The table covers 15 crystals that contain arsenic. Its columns give the density, effective hole mass, formation energy and minimum direct gap, computed with PBE in VASP 6.6.1.

| crystal | structure | density (g/cm³) | hole mass (mₑ) | formation energy (eV/atom) | minimum direct gap (eV) |
|---|---|---|---|---|---|
| AlB4SbAs4 | Cm | 4.928 | 0.24 | 0.081 | 0.82 |
| In8AsP7 | Cm | 4.683 | 0.07 | -0.233 | 0.30 |
| Ga4In4As3P5 | P1 | 4.711 | 0.07 | -0.287 | 0.30 |
| Mg2SiSnAs4 | C2 | 3.916 | 0.18 | -0.310 | 0.83 |
| Al2In3As3P2 | R3m | 4.403 | 0.10 | -0.323 | 0.35 |
| Ga7As5P2 | R3m | 4.793 | 0.08 | -0.361 | 0.45 |
| Al4In3As3P4 | R3m | 3.911 | 0.21 | -0.382 | 0.77 |
| Al2Ga4As3P3 | Cm | 4.052 | 0.22 | -0.427 | 0.98 |
| RuAsP | Pmn2_1 | 7.199 | 0.32 | -0.498 | 0.88 |
| Zr2As3PS12 | Pm | 2.704 | 0.90 | -0.508 | 1.14 |
| CaLi3MnAs3 | R-3 | 3.521 | 0.79 | -0.593 | 0.44 |
| Al6AsP5 | P3m1 | 2.547 | 0.39 | -0.598 | 1.94 |
| Sr2TlAsI2 | P-6m2 | 5.022 | 0.79 | -1.166 | 0.62 |
| AsPO4 | Cmcm | 3.731 | 0.57 | -1.616 | 1.52 |
| BaSrAs4O12 | P2/m | 4.857 | 3.04 | -1.753 | 3.24 |

The mean effective hole mass is 0.29 mₑ for the 10 crystals that contain phosphorus, and 1.01 mₑ for the rest. On the whole, a crystal with a larger effective hole mass has a lower formation energy. This is a tendency, not a law. AlB4SbAs4 is an exception. Its effective hole mass is larger than that of Ga7As5P2 (0.24 mₑ against 0.08 mₑ). Yet its formation energy is higher: 0.081 eV/atom against -0.361 eV/atom.